Calculated ionisation energy, minimum direct gap and electron affinity of films with (100) faces

The following table gives calculated values of ionisation energy, minimum direct gap and electron affinity for 11 films with (100) faces. All values were obtained with PBE0@PBE in GPAW. The geometries were not optimised in this step, having previously been relaxed with r2SCAN.

| crystal | crystal structure | film | ionisation energy (eV) | minimum direct gap (eV) | electron affinity (eV) |
|---|---|---|---|---|---|
| Cd2TeSe(100) | Pmn2_1 | 8.9 Å | 6.459 | 2.940 | 3.5 |
| K2HBrO(100) | P2_1/m | 12.6 Å | 6.229 | 5.670 | 0.6 |
| AlGaInN3(100) | P2_1 | 9.8 Å | 6.605 | 3.175 | 3.4 |
| ZnCdTe2(100) | Pmn2_1 | 4.5 Å | 6.473 | 3.873 | 2.6 |
| InHO2(100) | Pmn2_1 | 6.7 Å | 8.389 | 4.125 | 4.3 |
| GeO2(100) | rutile | 6.6 Å | 10.204 | 4.987 | 5.3 |
| PbSbS2Br(100) | C2/m | 6.8 Å | 6.082 | 2.087 | 4.2 |
| BPS4(100) | I-4 | 7.9 Å | 6.498 | 3.858 | 2.8 |
| SnSiO4(100) | P-42_1m | 6.8 Å | 9.402 | 4.713 | 4.7 |
| Ga3As2P(100) | I-4m2 | 8.0 Å | 5.815 | 2.816 | 3.4 |
| GaB2As3(100) | Imm2 | 7.2 Å | 5.780 | 1.882 | 3.9 |

The table shows a broad tendency for the ionisation energy to follow the minimum direct gap: where the minimum direct gap is larger, the ionisation energy is usually higher too. K2HBrO(100) departs from this tendency. Its minimum direct gap is larger than that of AlGaInN3(100) (5.670 eV against 3.175 eV), yet its ionisation energy is lower (6.229 eV against 6.605 eV). Of the crystals listed, GeO2(100) has the highest ionisation energy, at 10.204 eV, and GaB2As3(100) the lowest ionisation energy, at 5.780 eV.